Calculations with PW91 in SIESTA gave density, mean nearest-neighbour distance, formation energy and band gap for 12 crystals that contain caesium, as tabulated below.

| crystal | structure | density (g/cm³) | mean nearest-neighbour distance (Å) | formation energy (eV/atom) | band gap (eV) |
|---|---|---|---|---|---|
| Cs2HgPdI5Cl | Fmm2 | 4.951 | 2.9378 | -1.11 | 0.74 |
| CsGeCl3 | cubic perovskite | 3.398 | 2.8920 | -1.57 | 1.04 |
| CsBa2 | P6_3/mmc | 3.418 | 4.3420 | 0.14 | 0.00 |
| Cs2HgPdCl6 | I4/mmm | 4.167 | 2.6609 | -1.37 | 0.88 |
| CsCaBr3 | cubic perovskite | 3.575 | 3.1217 | -2.25 | 4.46 |
| CsRbZrF6 | P3m1 | 4.179 | 2.2474 | -3.72 | 6.81 |
| Cs2SiPbO4 | P-3m1 | 6.594 | 2.4456 | -1.21 | 0.00 |
| Cs2ZrF6 | P-3m1 | 4.429 | 2.2682 | -3.73 | 6.83 |
| Cs2HgPdI3Cl3 | Fmm2 | 4.625 | 2.7968 | -1.20 | 0.93 |
| CsHgBr3 | cubic perovskite | 5.175 | 3.0791 | -1.29 | 0.00 |
| CsK2 | P6_3/mmc | 1.620 | 4.4365 | -0.04 | 0.00 |
| Cs2SiSnO4 | P-3m1 | 5.750 | 2.4480 | -1.29 | 0.00 |

CsBa2 has the highest formation energy, 0.14 eV/atom, and Cs2ZrF6 the lowest, -3.73 eV/atom. Band gap generally runs against formation energy: crystals whose formation energy is higher mostly have a smaller band gap. An exception: Cs2HgPdI5Cl has a formation energy of -1.11 eV/atom against -1.29 eV/atom for CsHgBr3, so the higher value, but a band gap of 0.74 eV against 0.00 eV, which is larger.